Films with (100) faces: ionisation energy, minimum direct gap and electron affinity

The table below lists the ionisation energy, minimum direct gap and electron affinity of 6 films with (100) faces, all calculated with LDA+U in SIESTA 5.4.2. Structural relaxation was carried out earlier with PBEsol and not repeated for these calculations.

| crystal | crystal structure | film | ionisation energy (eV) | minimum direct gap (eV) | electron affinity (eV) |
|---|---|---|---|---|---|
| TiGeO4(100) | Pmn2_1 | 5.8 Å | 8.04 | 3.01 | 5.035 |
| TiSiO4(100) | Cmmm | 9.4 Å | 7.85 | 0.98 | 6.869 |
| ZrTiO4(100) | Pmma | 3.9 Å | 7.29 | 3.65 | 3.928 |
| Sr2HfTiO6(100) | I4/m | 11.2 Å | 6.28 | 3.27 | 3.008 |
| Sr2ZrTiO6(100) | I4/m | 5.6 Å | 5.34 | 3.97 | 1.405 |
| Ti2O3(100) | Pnma | 3.9 Å | 4.57 | 0.54 | 4.091 |

There is a tendency, rather than a strict rule, for a larger minimum direct gap to accompany a smaller electron affinity. One case running against this is TiGeO4(100), whose minimum direct gap (3.01 eV) exceeds that of Ti2O3(100) (0.54 eV) while its electron affinity (5.035 eV) is larger than that of Ti2O3(100) (4.091 eV). The largest minimum direct gap in the table belongs to Sr2ZrTiO6(100), at 3.97 eV, and the smallest to Ti2O3(100), at 0.54 eV.